The following table holds results for 6 crystals that contain gallium, namely their minimum direct gaps. These were computed with HSE06 in the unnamed code. The crystal structures used here were relaxed beforehand with PBE. The mean atomic mass follows from the formula of each crystal, so it is known before any calculation is run.

| crystal | structure | mean atomic mass (u) | minimum direct gap (eV) |
|---|---|---|---|
| Ga3In2Sb5 | C2 | 104.76 | 0.23 |
| GaInN2 | R3m | 53.14 | 1.10 |
| Y3GaN4 | P-43m | 49.06 | 1.48 |
| GaPb2SbO6 | P4/mmm | 70.19 | 1.86 |
| GaInO3 | Cm | 46.51 | 2.78 |
| YGaO3 | R3c | 41.33 | 5.18 |

Across most of the table, the crystals with a larger minimum direct gap are the ones with a lower mean atomic mass. GaInN2 and GaPb2SbO6 are one counterexample. The minimum direct gap of GaPb2SbO6 (1.86 eV) is larger than that of GaInN2 (1.10 eV), but the mean atomic mass of GaPb2SbO6 (70.19 u) is higher than that of GaInN2 (53.14 u). Taken together, the 3 crystals in the table that contain oxygen have a mean minimum direct gap of 3.27 eV. For the other crystals, the mean is 0.94 eV. The two ends of the minimum direct gap column are YGaO3, whose value of 5.18 eV is the largest, and Ga3In2Sb5, whose value of 0.23 eV is the smallest.